Crystals of space group Imm2 that contain sulfur compared by band gap and effective electron mass

Calculations with PBEsol in VASP 6.6.1 give the band gap and effective electron mass shown here. The set holds 13 crystals of space group Imm2 that contain sulfur.

\begin{tabular}{lrr}
\hline
crystal & band gap (eV) & electron mass (mₑ) \\
\hline
Cd3Pb2SeS4 & 0.946 & 1.18 \\
Cd2PbS3 & 1.716 & 0.62 \\
Ba3SrS6 & 1.260 & 0.60 \\
Hg3Pb2SeS4 & 0.530 & 0.34 \\
Mg7SeS6 & 2.812 & 0.24 \\
Mg5TeSe2S2 & 1.773 & 0.20 \\
Zn2BeSeS2 & 2.553 & 0.20 \\
MgZn2SeS2 & 2.003 & 0.17 \\
Mg2Hg3S5 & 0.690 & 0.11 \\
ZnCd3SeS3 & 0.967 & 0.11 \\
Zn7Se6S & 1.282 & 0.10 \\
Zn5TeSe3S & 1.019 & 0.10 \\
Cd7Se6S & 0.506 & 0.06 \\
\hline
\end{tabular}

Mg7SeS6 has the largest band gap in the table, at 2.812 eV. Cd7Se6S has the smallest band gap, at 0.506 eV. Compare effective electron mass with band gap. No clear pattern emerges in this table.

Whether each crystal can be made is a separate question. Calculations like these leave it open. Some of the crystals exist only on paper.